### Data for crystals that contain manganese: volume per atom, minimum optical phonon frequency and longitudinal speed of sound

Listed below are the volume per atom, minimum optical phonon frequency and longitudinal speed of sound of 11 crystals that contain manganese. All values were obtained from calculations with MACE-MPA-0 in MACE 0.3.16.

```
crystal      structure  volume per atom (Å³)  min. optical phonon at Γ (cm⁻¹)  longitudinal speed of sound (km/s)
MnAgAsS3            Cc                22.309                             39.3                                 3.5
MnAl2Ag         P4/mmm                14.741                             73.7                                 5.3
MnPd2Pt2Ru3       Pmmm                14.478                             88.7                                 5.3
MnFePt2           Pmmm                14.431                             92.1                                 4.5
Nb2MnFe         P4/mmm                14.414                            116.1                                 5.9
YNbMn2O6            Cc                14.214                             79.0                                 5.4
ScMnCo            Amm2                13.892                             87.9                                 5.7
SrMn2O4           Fddd                13.399                            −71.5                                 5.3
MnFe4Ni3Pt2         Pm                12.757                             77.7                                 5.2
MnFeSi4           I422                12.547                            118.2                                 6.8
MnFe3B4             Pm                 7.801                            172.1                                 7.9
```

Crystals with a higher longitudinal speed of sound mostly have a higher minimum optical phonon frequency as well. This does not hold for MnAl2Ag and MnFePt2. The longitudinal speed of sound of MnAl2Ag is higher (5.3 km/s against 4.5 km/s), but its minimum optical phonon frequency is lower (73.7 cm⁻¹ against 92.1 cm⁻¹). Negative values in the phonon table denote imaginary frequencies. Such frequencies indicate that the structure is not stable in this form.